For each of 9 crystals of space group R-3m, the table gives the elastic constant C11, elastic constant C12 and Debye temperature as calculated with MACE-MPA-0 in MACE 0.3.16.

<table>
<tr><th>crystal</th><th>C11 (GPa)</th><th>C12 (GPa)</th><th>elastic Debye temperature (K)</th></tr>
<tr><td>LaTlTe2</td><td>54.4</td><td>17</td><td>151.9</td></tr>
<tr><td>SnPb4Te3S2</td><td>70.0</td><td>25</td><td>178.4</td></tr>
<tr><td>CsPt2S3</td><td>76.6</td><td>24</td><td>175.2</td></tr>
<tr><td>MgAg</td><td>93.1</td><td>39</td><td>244.0</td></tr>
<tr><td>Li2NbFe3O8</td><td>181.0</td><td>75</td><td>522.1</td></tr>
<tr><td>FePd</td><td>271.0</td><td>121</td><td>357.7</td></tr>
<tr><td>Nb2Co3Ag</td><td>321.0</td><td>182</td><td>335.5</td></tr>
<tr><td>Ta2Al3Pt</td><td>344.1</td><td>152</td><td>395.0</td></tr>
<tr><td>CoNiRu2</td><td>454.8</td><td>185</td><td>497.2</td></tr>
</table>

As a tendency, a higher elastic constant C11 goes with a higher Debye temperature. Nb2Co3Ag and Li2NbFe3O8 run against this: Nb2Co3Ag has the higher elastic constant C11 (321.0 GPa against 181.0 GPa), yet its Debye temperature is lower, 335.5 K against 522.1 K. Li2NbFe3O8 has the highest Debye temperature (522.1 K), while LaTlTe2 has the lowest Debye temperature (151.9 K).